We list 10 point defects in crystals that contain nickel in the table below. Each row shows the substitution energy, density of states near the Fermi level and maximum atomic spin moment of one crystal. These values were computed with PBEsol in VASP.

```
crystal,crystal structure,defect,substitution energy (eV),DOS within 0.4 eV of the Fermi level (states/eV per atom),max. spin moment of an atom (μB)
Ni,fcc,"Rh-doped, cell of 27 atoms",0.19,1.50,0.738
Ni8Ge,I4/mmm,"Fe-doped, cell of 27 atoms",-0.15,1.34,2.667
AlNi6Cu,P4/mmm,"Pd-doped, cell of 32 atoms",-0.01,1.14,0.390
MnNi3,Cu3Au type,"Cu-doped, cell of 32 atoms",0.59,1.12,3.007
FeNi3,Cu3Au type,"Bi-doped, cell of 32 atoms",2.19,0.97,2.869
Fe8Co3Ni,Pm-3m,"Ge-doped, cell of 24 atoms",-1.50,0.90,2.689
HfCoNiSi2,I-4m2,"Cu-doped, cell of 25 atoms",1.90,0.65,0.001
Al2Ni3,P4/mmm,"Pd-doped, cell of 40 atoms",-0.15,0.65,0.073
Mn6Ni16P7,Fm-3m,"C-doped, cell of 29 atoms",2.77,0.56,3.370
Cr2NiO4,spinel,"Cu-doped, cell of 28 atoms",-0.23,0.49,2.632
```

Knowing the density of states near the Fermi level of a crystal here says little about its maximum atomic spin moment. Compare Pd-doped AlNi6Cu with Cu-doped MnNi3. Their density of states near the Fermi level is close, at 1.14 states/eV per atom and 1.12 states/eV per atom. Their maximum atomic spin moment is clearly different, at 0.390 μB and 3.007 μB. We consider neutral defects only. Each energy assumes that atoms are exchanged with the pure elements.